For 6 crystals of space group Cmmm, the table gives the Fermi velocity and maximum atomic spin moment as calculated with PBEsol. The calculations were run in GPAW 26.7.0. The mean atomic mass follows from the formula of each crystal, so it is known before any calculation is run.

```
crystal  mean Fermi velocity (×10⁵ m/s)  mean atomic mass (u)  max. spin moment of an atom (μB)
Ni3Cu                               2.3                  59.9                               0.5
MnW                                 4.4                 119.4                               1.4
CoNi2Pt                             2.5                  92.8                               1.9
Fe3Co                               3.2                  56.6                               2.4
Mn2NiPt                             3.9                  90.9                               3.5
MnAu3                               5.8                 161.5                               3.8
```

- The Fermi velocity mostly follows the maximum atomic spin moment, so that a larger maximum atomic spin moment tends to come with a higher Fermi velocity.
- One exception is Fe3Co compared with MnW: its maximum atomic spin moment is larger, 2.4 μB against 1.4 μB, but its Fermi velocity of 3.2 ×10⁵ m/s is lower than the 4.4 ×10⁵ m/s of MnW.
- Of the crystals in the table, MnAu3 has the largest maximum atomic spin moment, at 3.8 μB, and Ni3Cu has the smallest, at 0.5 μB.
- The 3 crystals that contain manganese have a mean maximum atomic spin moment of 2.9 μB, against 1.6 μB for the rest.